### A look at elastic constant C11, elastic constant C12, elastic constant C44 and shear modulus in crystals of space group I-42d

Here are 12 crystals of space group I-42d, with their elastic constant C11, elastic constant C12, elastic constant C44 and shear modulus as calculated with PET-OMat-S using UPET 0.3.1.

```
crystal  C11 (GPa)  C12 (GPa)  C44 (GPa)  shear modulus (GPa)
CuSiP2      100.10       96.3         23                14.54
AgPN2       283.47       96.0        107                82.34
CuGeP2       95.17       81.7         31                21.03
MgHgS2       65.09       45.6         26                17.90
MgSiAs2      91.97       41.7         42                29.02
CdSnP2       80.78       41.0         41                29.45
CdPbP2       64.33       39.4         30                21.12
Hg2SeS       55.36       38.7         24                15.57
ZnGeSb2      59.25       34.0         27                20.87
LiGaS2       65.18       27.5         35                23.88
LiInSe2      40.57       23.3         20                13.41
SiSe2        37.96       −2.2         20                12.70
```

By and large, the higher the shear modulus, the higher the elastic constant C44. The tendency has exceptions, among them CdSnP2 and MgSiAs2. Although the shear modulus of CdSnP2 is higher, at 29.45 GPa against 29.02 GPa, its elastic constant C44 is lower: 41 GPa against 42 GPa. Looking at shear modulus alone, AgPN2 leads with 82.34 GPa, and SiSe2 trails with 12.70 GPa.